Here we have calculated the densities of states near the Fermi level for 9 crystals that contain tungsten, using SCAN as the method and GPAW as the program, and collected the results in a table. Before these calculations, the crystal structures had already been relaxed with a different method, r2SCAN. The values of mean atomic mass are not outcomes of the calculations but follow from the formula of each crystal.

| crystal | structure | mean atomic mass (u) | DOS within 0.2 eV of the Fermi level (states/eV per atom) |
|---|---|---|---|
| WMoSi3Ge | Amm2 | 72.8 | 0.072 |
| Ta2WSi6 | C222 | 79.4 | 0.260 |
| WSi2 | I4/mmm | 80.0 | 0.059 |
| Nb2W3C2N3 | P-6m2 | 80.3 | 0.232 |
| HfTiW2Si4 | Pmm2 | 88.3 | 0.441 |
| TaW2Si4Ge2 | Cm | 89.6 | 0.267 |
| HfWN2 | P-6m2 | 97.6 | 0.190 |
| WMo3 | P2/m | 117.9 | 0.516 |
| Ta5W3 | P2/m | 182.0 | 0.771 |

The density of states near the Fermi level and the mean atomic mass generally go up together here: where the density of states near the Fermi level is higher, the mean atomic mass is usually higher too. The comparison of Ta2WSi6 with HfWN2 goes against the trend. Although Ta2WSi6 has the higher density of states near the Fermi level of the two, 0.260 states/eV per atom rather than 0.190 states/eV per atom, its mean atomic mass is lower: 79.4 u against 97.6 u. Among the crystals listed, 5 contain silicon. Their density of states near the Fermi level averages 0.220 states/eV per atom, compared with 0.427 states/eV per atom for the others. Of all the crystals listed, Ta5W3 has the highest density of states near the Fermi level (0.771 states/eV per atom) and WSi2 the lowest (0.059 states/eV per atom).

Calculations like these cannot tell us whether every one of these crystals can actually be made, and some of them exist only on paper.